**Calculated Young's modulus and mean nearest-neighbour distance for crystals that contain potassium**

The Young's modulus and mean nearest-neighbour distance shown for these 7 crystals that contain potassium come from SevenNet-0+D3(BJ) calculations run in SevenNet 0.13.0.

| crystal | Young's modulus (GPa) | mean nearest-neighbour distance (Å) |
|---|---|---|
| KLiTa2O6 (Pmm2) | 211.06 | 2.03 |
| KLaHf2O6 (Pmm2) | 208.05 | 2.19 |
| KTaO3 (Cmmm) | 161.18 | 2.15 |
| KTaO2 (P6_3/mmc) | 148.58 | 2.28 |
| KTaO3 (R-3) | 81.78 | 2.08 |
| RbKBi2F8 (P2/m) | 57.68 | 2.39 |
| KBr (rock salt) | 24.32 | 3.28 |

As a rule, the Young's modulus is lower where the mean nearest-neighbour distance is larger, with some exceptions. One exception is KLaHf2O6. It has a larger mean nearest-neighbour distance than KTaO3 (R-3), 2.19 Å against 2.08 Å, but a higher Young's modulus, 208.05 GPa against 81.78 GPa. The highest Young's modulus is found for KLiTa2O6 and the lowest for KBr, with 211.06 GPa and 24.32 GPa.